**Shear modulus and Poisson's ratio for a set of crystals of three elements**

Here are the shear modulus and Poisson's ratio I calculated for 12 crystals of three elements, using MACE-MPA-0 as implemented in MACE 0.3.16.

| crystal | shear modulus (GPa) | Poisson's ratio |
|---|---|---|
| MgZn7S8 (P3m1) | 28.9 | 0.3109 |
| Cd4SO3 (Pm-3m) | 40.9 | 0.3415 |
| In2CuO4 (spinel) | 41.2 | 0.3340 |
| Ni2SnBi (P-3m1) | 42.9 | 0.2961 |
| Sc2C3N6 (C2/m) | 51.7 | 0.3375 |
| LaSc3O6 (R3) | 65.4 | 0.2928 |
| CoNiPd2 (Pmm2) | 68.4 | 0.3327 |
| Ni3PdSi4 (Pm) | 69.7 | 0.3085 |
| Sc3AlN4 (P-6m2) | 71.2 | 0.3100 |
| HfAlNi6 (P4/mmm) | 90.7 | 0.2775 |
| Zr2Ti3N5 (C2/m) | 126.5 | 0.2746 |
| TaW2B6 (R-3m) | 155.2 | 0.2151 |

No crystal in the table has a shear modulus above that of TaW2B6, which is 155.2 GPa, or below that of MgZn7S8, which is 28.9 GPa. The Poisson's ratio tends to move opposite to the shear modulus, in the sense that crystals whose shear modulus is higher mostly have a lower Poisson's ratio. An example that does not follow the pattern is Sc2C3N6, whose shear modulus of 51.7 GPa exceeds the 28.9 GPa of MgZn7S8, while the Poisson's ratio of Sc2C3N6 (0.3375) is higher than that of MgZn7S8 (0.3109).